For 12 crystals that contain aluminium, the volume per atom and density were calculated with PBEsol+SOC, using VASP. The values are given in the table below. The mean atomic mass in the table is not a result of the calculations but follows from the formula.

\begin{tabular}{lrrr}
\hline
crystal & volume per atom (Å³) & density (g/cm³) & mean atomic mass (u) \\
\hline
TaAl3 (I4/mmm) & 15.595 & 6.97 & 65.47 \\
NbAlC2 (P-6m2) & 10.685 & 5.59 & 35.98 \\
AlGa3Sb4 (P-43m) & 28.785 & 5.21 & 90.40 \\
LaAl2 (cubic Laves) & 21.806 & 4.90 & 64.29 \\
Ga3AlAs4 (P-43m) & 22.748 & 4.89 & 66.98 \\
AlSb (zinc blende) & 29.352 & 4.21 & 74.37 \\
AlBSbP (P3m1) & 19.340 & 4.09 & 47.63 \\
YAl2 (cubic Laves) & 19.827 & 3.99 & 47.62 \\
VAl3 (I4/mmm) & 14.421 & 3.80 & 32.97 \\
AlGa3P4 (P-43m) & 20.183 & 3.70 & 45.01 \\
AlAs (zinc blende) & 22.927 & 3.69 & 50.95 \\
ScAl2 (cubic Laves) & 17.789 & 3.08 & 32.97 \\
\hline
\end{tabular}

For most entries, a larger volume per atom is accompanied by a higher mean atomic mass. This does not hold for AlGa3P4 and TaAl3. The volume per atom of AlGa3P4 is larger (20.183 Å³ against 15.595 Å³), but its mean atomic mass is lower (45.01 u against 65.47 u). The smallest volume per atom is obtained for NbAlC2, with 10.685 Å³, and the largest for AlSb, with 29.352 Å³. A mean volume per atom of 25.826 Å³ is found for the 3 crystals that contain antimony, compared with 18.442 Å³ for the rest. Along ScAl2 17.789 Å³, YAl2 19.827 Å³, LaAl2 21.806 Å³, where only one element moves down its group, each step is accompanied by a rise in the volume per atom.